Crystals with the rock-salt structure and their calculated density and mean nearest-neighbour distance

This table reports calculated density and mean nearest-neighbour distance for 17 crystals with the rock-salt structure. The calculations were made with SevenNet-0 in SevenNet. The mean atomic mass follows directly from the formula and does not depend on the calculations.

```
crystal  density (g/cm³)  mean atomic mass (u)  mean nearest-neighbour distance (Å)
NaF                2.696                 20.99                                2.347
BaSe               4.876                108.15                                3.327
AlSb               5.195                 74.37                                2.875
LaS                5.595                 85.48                                2.938
InP                5.721                 72.90                                2.766
LaAs               6.018                106.92                                3.090
CeS                6.215                 86.09                                2.844
AgBr               6.215                 93.89                                2.927
InAs               6.617                 94.87                                2.877
TiTe               6.666                 87.73                                2.796
ZrAs               6.702                 83.07                                2.740
NdSb               6.710                133.00                                3.205
InSb               6.808                118.29                                3.067
ScBi               7.629                126.97                                3.023
InN                8.184                 64.41                                2.355
InBi               8.497                161.90                                3.163
TbBi               9.493                183.95                                3.181
```

The mean nearest-neighbour distance is largest for BaSe and smallest for NaF, with values of 3.327 Å and 2.347 Å. Crystals with a larger mean nearest-neighbour distance mostly have a higher mean atomic mass as well. The tendency does not hold for BaSe and InBi. The mean nearest-neighbour distance is 3.327 Å for BaSe and 3.163 Å for InBi, so it is larger for BaSe, whereas the mean atomic mass of BaSe (108.15 u) is lower than that of InBi (161.90 u). Another case I found runs against the trend as well. For AlSb the mean nearest-neighbour distance is 2.875 Å and for TiTe it is 2.796 Å, so AlSb has the larger mean nearest-neighbour distance. Even so, the mean atomic mass of AlSb, 74.37 u, is lower than that of TiTe, 87.73 u. The mean nearest-neighbour distance increases steadily along InN 2.355 Å, InP 2.766 Å, InAs 2.877 Å, InSb 3.067 Å, InBi 3.163 Å, where only one element changes, descending one group.